Films that contain titanium: minimum direct gap and mean nearest-neighbour distance

For each of 16 films that contain titanium, the table gives minimum direct gap and mean nearest-neighbour distance. The values come from calculations with r2SCAN, carried out in the unnamed plane-wave code.

| crystal | crystal structure | film | minimum direct gap (eV) | mean nearest-neighbour distance (Å) |
|---|---|---|---|---|
| TiS2(010) | Pca2_1 | 11.8 Å | 0.497 | 2.3195 |
| KLaTiO4(100) | P4/nmm | 7.6 Å | 3.424 | 2.0936 |
| Sr2TiO4(100) | I4/mmm | 7.7 Å | 3.052 | 2.0768 |
| K2TiF6(10-10) | P-3m1 | 4.9 Å | 5.434 | 2.0605 |
| Sr2ZrTiO6(100) | I4/m | 5.7 Å | 4.055 | 2.0114 |
| LiLaTiO4(100) | P4/nmm | 7.5 Å | 3.428 | 1.9951 |
| SrTiO3(100) | I4/mcm | 11.0 Å | 2.941 | 1.9899 |
| SrCaTi2O6(100) | I-42m | 8.2 Å | 2.855 | 1.9841 |
| SrZrTiPbO6(100) | I-4 | 5.7 Å | 3.770 | 1.9824 |
| KLaTi2O6(100) | I-42m | 5.5 Å | 3.566 | 1.9719 |
| Hf2Ti2SeO7(100) | – | 12 Å, Se at the surface | 1.512 | 1.9556 |
| Li2TiF6(001) | P4_2/mnm | 18.1 Å | 5.141 | 1.8910 |
| ZrTiO4(100) | Pmn2_1 | 5.8 Å | 4.595 | 1.8417 |
| TiO2(001) | Pnma | 13.5 Å | 3.170 | 1.8323 |
| TiWO5(100) | Pmn2_1 | 9.4 Å | 1.885 | 1.7771 |
| Sc2TiSiO7(010) | Cm | 4.3 Å | 3.755 | 1.7690 |

No clear relation between mean nearest-neighbour distance and minimum direct gap is seen in this table. Although Sr2TiO4(100) and K2TiF6(10-10) are close in mean nearest-neighbour distance, at 2.0768 Å and 2.0605 Å, they differ clearly in minimum direct gap, at 3.052 eV and 5.434 eV.